**Table of mean nearest-neighbour distance, minimum direct gap and electron affinity for films that contain lanthanum**

Below are mean nearest-neighbour distance, minimum direct gap and electron affinity of 12 films that contain lanthanum. We calculated them with the unnamed plane-wave code at the PBEsol level.

| crystal | crystal structure | film | mean nearest-neighbour distance (Å) | minimum direct gap (eV) | electron affinity (eV) |
|---|---|---|---|---|---|
| LaTaSi2O8(100) | I-4m2 | 6.9 Å | 1.73 | 3.3 | 4.004 |
| LaNbO4(101) | I4_1/a | 14.6 Å | 1.95 | 4.1 | 1.280 |
| La2MgHfO6(11-20) | R-3 | 8.6 Å | 2.08 | 3.7 | 2.128 |
| La2ScInO6(010) | P2_1/c | 5.9 Å | 2.10 | 2.8 | 2.605 |
| LaScO3(100) | Pnma | 11.5 Å | 2.11 | 3.7 | 2.027 |
| KLaHf2O6(100) | I-42m | 11.4 Å | 2.12 | 3.8 | 2.165 |
| LaLuY2O6(11-20) | P3m1 | 3.7 Å | 2.12 | 3.0 | 1.709 |
| LaY3O6(11-20) | P3m1 | 5.6 Å | 2.18 | 2.7 | 1.374 |
| LaSO(110) | Cmce | 10.7 Å | 2.21 | 1.8 | 1.817 |
| LaZnPO(101) | P4/nmm | 7.3 Å | 2.32 | 1.1 | 1.840 |
| La2O3(11-20) | P-3m1 | 9.8 Å | 2.32 | 2.8 | 1.172 |
| LaNiBi(110) | half-Heusler | 4.7 Å | 2.50 | 0.6 | 2.682 |

A larger mean nearest-neighbour distance mostly goes with a smaller minimum direct gap here. Compare KLaHf2O6(100) (mean nearest-neighbour distance 2.12 Å, minimum direct gap 3.8 eV) with LaTaSi2O8(100) (mean nearest-neighbour distance 1.73 Å, minimum direct gap 3.3 eV). Here the crystal with the larger mean nearest-neighbour distance has the larger minimum direct gap. The largest mean nearest-neighbour distance in the table belongs to LaNiBi(110), at 2.50 Å. The smallest belongs to LaTaSi2O8(100), at 1.73 Å.